## Crystals of space group P-4m2 and their minimum direct gap and electronic permittivity

For 14 crystals of space group P-4m2 we ran PBEsol calculations in VASP. The table shows the resulting minimum direct gap and electronic permittivity.

<table>
<tr><th>crystal</th><th>minimum direct gap (eV)</th><th>electronic relative permittivity</th></tr>
<tr><td>ZrHfO4</td><td>4.32</td><td>5.37</td></tr>
<tr><td>Mg4Te3Se</td><td>2.10</td><td>5.45</td></tr>
<tr><td>TaAlO4</td><td>3.01</td><td>5.43</td></tr>
<tr><td>Hf3TiO8</td><td>2.32</td><td>5.96</td></tr>
<tr><td>TiGeO4</td><td>2.05</td><td>6.42</td></tr>
<tr><td>Hf3SnO8</td><td>2.63</td><td>5.17</td></tr>
<tr><td>NbInO4</td><td>2.33</td><td>6.60</td></tr>
<tr><td>Ti3GeO8</td><td>2.33</td><td>2.93</td></tr>
<tr><td>Sc3AgAs2Se2</td><td>1.35</td><td>8.26</td></tr>
<tr><td>YGaN2</td><td>1.75</td><td>7.19</td></tr>
<tr><td>MgZnSe2</td><td>1.75</td><td>5.93</td></tr>
<tr><td>SiSnC2</td><td>2.01</td><td>8.51</td></tr>
<tr><td>Be4Te3Se</td><td>1.73</td><td>7.26</td></tr>
<tr><td>ZrHfN2F2</td><td>3.63</td><td>6.44</td></tr>
</table>

On the whole, a larger minimum direct gap goes with a lower electronic permittivity in this table. Expect some exceptions. Not every pair follows this. For NbInO4 the minimum direct gap is 2.33 eV and the electronic permittivity is 6.60. For MgZnSe2 they are 1.75 eV and 5.93. So the larger minimum direct gap here comes with the higher electronic permittivity. The mean minimum direct gap is 3.23 eV for the 4 crystals that contain hafnium and 2.04 eV for all others. Among these crystals, ZrHfO4 has the largest minimum direct gap (4.32 eV) and Sc3AgAs2Se2 the smallest (1.35 eV).